The formation energy and density listed here for 14 crystals of four elements are calculated values. We obtained them with MS-PBEl in VASP 6.6.1.

| crystal | structure | formation energy (eV/atom) | density (g/cm³) |
|---|---|---|---|
| WMoSi2Ge2 | Cmmm | −0.21 | 9.4 |
| Sc2TaNbO8 | Immm | −3.05 | 5.6 |
| HfTiMo2N2 | Pm | −0.79 | 9.7 |
| Ba2WMoO6 | Fm-3m | −2.32 | 7.9 |
| Hf3TaSiGe | Aem2 | −0.64 | 12.6 |
| AlGa2Au3O6 | C2/m | −1.33 | 9.9 |
| ZrHf2AlN | Cmc2_1 | −0.95 | 9.6 |
| Ta2WCN2 | Pm | −0.51 | 14.3 |
| Nb2Co2SiGe | P-4m2 | −0.59 | 7.5 |
| BaSc2SnO6 | P4/mmm | −2.27 | 5.2 |
| Zr2HfAlN | Cmcm | −0.97 | 7.7 |
| TaWSi2Ge2 | Cmmm | −0.20 | 10.7 |
| Li3Al2GaO6 | Cm | −2.25 | 3.2 |
| Sr2LiAuO4 | P4/mmm | −1.87 | 6.4 |

- The highest formation energy here is that of TaWSi2Ge2, −0.20 eV/atom, and the lowest is that of Sc2TaNbO8, −3.05 eV/atom.
- Across the table, a higher density tends to go with a higher formation energy.
- Compare AlGa2Au3O6 with Nb2Co2SiGe. Although AlGa2Au3O6 has the higher density (9.9 g/cm³, against 7.5 g/cm³), its formation energy of −1.33 eV/atom is lower than the −0.59 eV/atom of Nb2Co2SiGe.